### Data on minimum direct gaps for crystals of four elements

For 14 crystals of four elements, the minimum direct gaps were calculated with HSE06@PBE using GPAW and are given below. Prior relaxation of the structures used r2SCAN. Mean atomic masses follow from the composition and are not outputs of the calculations.

| crystal | structure | mean atomic mass (u) | minimum direct gap (eV) |
|---|---|---|---|
| HfPbSO2 | P4/mmm | 89.95 | 2.1 |
| CaSn2PbO6 | Fm-3m | 58.07 | 3.4 |
| La2MgSiO6 | P4/mmm | 42.62 | 5.0 |
| KYHf2O6 | P4/mmm | 58.10 | 5.3 |
| CsCdAs3O6 | R3 | 51.46 | 4.0 |
| Zn2Al3InO8 | Cm | 32.47 | 4.2 |
| Si2GePbO8 | C2 | 38.67 | 3.7 |
| ZrSiGeO6 | P2 | 31.99 | 6.5 |
| ZnBeTeS | Cm | 58.51 | 2.7 |
| LaYAl2O6 | I-42m | 37.78 | 5.4 |
| AlInAsP | Cm | 61.92 | 1.8 |
| SiGe2SnO8 | P-1 | 35.00 | 3.8 |
| ZnSnAsP | Cc | 72.50 | 1.0 |
| Zn4TeSe2S | Cm | 72.39 | 1.8 |

- With 6.5 eV, ZrSiGeO6 shows the largest minimum direct gap. ZnSnAsP shows the smallest, with 1.0 eV.
- In most cases, the minimum direct gap is smaller where the mean atomic mass is higher.
- KYHf2O6 departs from this trend: its mean atomic mass of 58.10 u exceeds the 38.67 u of Si2GePbO8, yet its minimum direct gap of 5.3 eV is larger than the 3.7 eV of Si2GePbO8.

These results say nothing about the synthesis of the crystals, and several of them exist only as computed structures.